The table lists the formation energy, mean nearest-neighbour distance and band gap of 8 crystals that contain scandium, calculated at the WC level with SIESTA. The mean atomic mass is not a computed quantity but follows directly from the chemical formula.

```
crystal       structure  formation energy (eV/atom)  mean atomic mass (u)  mean nearest-neighbour distance (Å)  band gap (eV)
KScO2              R-3m                       −2.99                    29                               2.2798          3.612
ScNbO4             P2/c                       −3.22                    34                               1.9478          3.384
ScIn3O6              R3                       −2.12                    49                               2.1130          1.953
ScInCu2O4         P-3m1                       −1.85                    44                               1.9100          0.642
Sc5Al2N7           R-3m                       −2.07                    27                               2.1711          0.206
ScAuSn     half-Heusler                       −0.78                   120                               2.7885          0.165
ScVSi2           Pmn2_1                       −0.66                    38                               2.4782          0.000
ScIn3Pt2            R3m                       −0.64                   130                               2.7330          0.000
```

Crystals that contain oxygen, 4 in number, show a mean band gap of 2.398 eV, whereas the others show a mean of 0.093 eV. The formation energy generally runs counter to the band gap, being lower in crystals whose band gap is larger. A counterexample is given by KScO2 and ScNbO4. With a band gap of 3.612 eV, KScO2 exceeds ScNbO4 (3.384 eV) in this respect, but its formation energy, −2.99 eV/atom, is higher than the −3.22 eV/atom found for ScNbO4.